# Volume per atom and Fermi velocity of crystals with the Heusler structure

The table lists the volume per atom and Fermi velocity of 6 crystals with the Heusler structure, all calculated with HSE06 in the unnamed plane-wave code.

\begin{tabular}{lrr}
\hline
crystal & volume per atom (Å³) & mean Fermi velocity (×10⁵ m/s) \\
\hline
MgScAg2 & 19.237 & 6.5 \\
MgScAu2 & 18.522 & 8.9 \\
TaNbW2 & 16.658 & 7.2 \\
MgScCu2 & 16.489 & 6.0 \\
Al2PtIr & 13.886 & 6.0 \\
Al2CoIr & 12.372 & 4.2 \\
\hline
\end{tabular}

MgScAg2 has the largest volume per atom in the table, 19.237 Å³, while Al2CoIr has the smallest, 12.372 Å³. As the Fermi velocity goes up, the volume per atom mostly goes up with it. MgScAu2 breaks this: its Fermi velocity is higher than that of MgScAg2, 8.9 ×10⁵ m/s against 6.5 ×10⁵ m/s, yet its volume per atom is smaller, 18.522 Å³ against 19.237 Å³. Swap one element down the group and the volume per atom follows no steady direction: MgScCu2 16.489 Å³, MgScAg2 19.237 Å³, MgScAu2 18.522 Å³. Averaged over the 3 crystals that contain magnesium, the volume per atom is 18.083 Å³, against 14.305 Å³ for the rest.